This table summarizes calculated values of maximum atomic spin moment, density of states near the Fermi level and work function for 10 films that contain iron. Each value comes from PBEsol, as implemented in SIESTA 5.4.2. The geometries were taken from an earlier relaxation with PBE.

\begin{tabular}{lrrrrr}
\hline
crystal & crystal structure & film & max. spin moment of an atom (μB) & DOS within 0.2 eV of the Fermi level (states/eV per atom) & work function (eV) \\
\hline
AlFe(110) & CsCl type & 6.1 Å & 2.008 & 1.28 & 4.609 \\
KFe2As2(101) & I4/mmm & 3.6 Å & 2.376 & 0.66 & 4.034 \\
FeCo2(0001) & CdI2 type & 18.5 Å & 2.572 & 1.20 & 4.829 \\
Fe2CoNiB2(110) & Fmm2 & 5.4 Å & 2.885 & 0.81 & 4.273 \\
MnFe6(100) & C2/m & 8.9 Å & 2.927 & 1.10 & 3.917 \\
AlFeCo2(110) & P4/mmm & 8.1 Å & 2.934 & 0.66 & 4.652 \\
Fe3CoNi2(010) & C2/m & 3.6 Å & 2.958 & 1.39 & 4.453 \\
Fe2Co2NiPt(110) & P4/mmm & 4.1 Å & 3.023 & 0.78 & 4.816 \\
Fe2Ru(100) & Fmmm & 4.3 Å & 3.030 & 1.69 & 3.666 \\
MnGaFePt(110) & F-43m & 8.5 Å & 3.855 & 1.10 & 4.593 \\
\hline
\end{tabular}

For these crystals, the density of states near the Fermi level and the maximum atomic spin moment appear to vary independently of one another. Among these crystals, MnGaFePt(110) has the largest maximum atomic spin moment, at 3.855 μB, while AlFe(110) has the smallest, at 2.008 μB.